# A table of density and volume per atom for crystals of space group Pm that contain arsenic

For this table we took 11 crystals of space group Pm that contain arsenic and ran PBE calculations in GPAW 26.7.0 to get their density and volume per atom. The mean atomic mass was simply worked out from each formula and was not part of the calculated results. We should keep in mind that calculations of this kind do not settle whether all of these crystals can be made. Some are known only on paper.

```json
[
  {"crystal": "Al3InAs2P2", "density (g/cm³)": 3.605, "mean atomic mass (u)": 51, "volume per atom (Å³)": 23.47},
  {"crystal": "Al3BAs4", "density (g/cm³)": 3.865, "mean atomic mass (u)": 49, "volume per atom (Å³)": 21.02},
  {"crystal": "Be2Ge2As3P", "density (g/cm³)": 4.395, "mean atomic mass (u)": 52, "volume per atom (Å³)": 19.79},
  {"crystal": "AlIn3As3P", "density (g/cm³)": 4.826, "mean atomic mass (u)": 78, "volume per atom (Å³)": 26.98},
  {"crystal": "Cu4AgAs3S4", "density (g/cm³)": 4.892, "mean atomic mass (u)": 60, "volume per atom (Å³)": 20.23},
  {"crystal": "AlGaIn2As4", "density (g/cm³)": 4.898, "mean atomic mass (u)": 78, "volume per atom (Å³)": 26.53},
  {"crystal": "GaIn5As6", "density (g/cm³)": 5.310, "mean atomic mass (u)": 91, "volume per atom (Å³)": 28.49},
  {"crystal": "GaInSbAs", "density (g/cm³)": 5.315, "mean atomic mass (u)": 95, "volume per atom (Å³)": 29.78},
  {"crystal": "GaIn3SbAs3", "density (g/cm³)": 5.338, "mean atomic mass (u)": 95, "volume per atom (Å³)": 29.58},
  {"crystal": "Ga2In2Sb3As", "density (g/cm³)": 5.352, "mean atomic mass (u)": 101, "volume per atom (Å³)": 31.39},
  {"crystal": "In3BiAsP", "density (g/cm³)": 5.796, "mean atomic mass (u)": 110, "volume per atom (Å³)": 31.48}
]
```

Looking down the volume per atom column, In3BiAsP came out on top with 31.48 Å³, while Be2Ge2As3P was at the other end with 19.79 Å³. When we lined up mean atomic mass against volume per atom, the crystals with a higher mean atomic mass mostly had a larger volume per atom too, though not in every case. One exception was Be2Ge2As3P against Al3BAs4. Be2Ge2As3P had the higher mean atomic mass (52 u against 49 u), yet its volume per atom was smaller, 19.79 Å³ against 21.02 Å³. When we split the table, the 8 crystals that contain indium averaged a volume per atom of 28.46 Å³ and the rest one of 20.35 Å³.